**Table of density, volume per atom and longitudinal speed of sound for crystals of two elements**

The table lists the density, volume per atom and longitudinal speed of sound of 14 crystals of two elements, calculated with MACE-MPA-0 in MACE.

| crystal | structure | density (g/cm³) | volume per atom (Å³) | longitudinal speed of sound (km/s) |
|---|---|---|---|---|
| Zr3N4 | Fd-3m | 5.7 | 13.80 | 6.74 |
| Mo3Ge | Pm-3n | 9.8 | 15.32 | 6.36 |
| KC | I4_1/acd | 1.6 | 26.20 | 5.58 |
| NbRh | P4/mmm | 10.2 | 16.01 | 5.54 |
| FeCo6 | R-3m | 8.7 | 11.11 | 5.49 |
| MnFe3 | Pmma | 8.1 | 11.40 | 5.41 |
| CuRu | C2/m | 10.5 | 13.00 | 5.27 |
| SrO | zinc blende | 3.8 | 22.71 | 4.59 |
| Ta2Ga | P6_3/mmc | 14.1 | 16.98 | 4.59 |
| NaCl | rock salt | 2.1 | 23.31 | 4.35 |
| ZrPb2 | Cmcm | 11.0 | 25.36 | 3.19 |
| MnSb4 | C2/m | 6.6 | 27.33 | 3.13 |
| HgSe | zinc blende | 7.5 | 31.11 | 2.78 |
| GePb | zinc blende | 7.2 | 32.15 | 2.48 |

On the whole, a higher longitudinal speed of sound goes with a smaller volume per atom. The tendency does not hold for KC and CuRu. Although KC has a higher longitudinal speed of sound (5.58 km/s, compared with 5.27 km/s), its volume per atom is larger: 26.20 Å³ against 13.00 Å³.

The tendency also fails for Zr3N4 and FeCo6. Of the two, Zr3N4 has the higher longitudinal speed of sound, at 6.74 km/s against 5.49 km/s, while its volume per atom (13.80 Å³) is larger than that of FeCo6 (11.11 Å³). For KC and NbRh, the longitudinal speed of sound is almost the same (5.58 km/s and 5.54 km/s), while the volume per atom is 26.20 Å³ for the first and 16.01 Å³ for the second.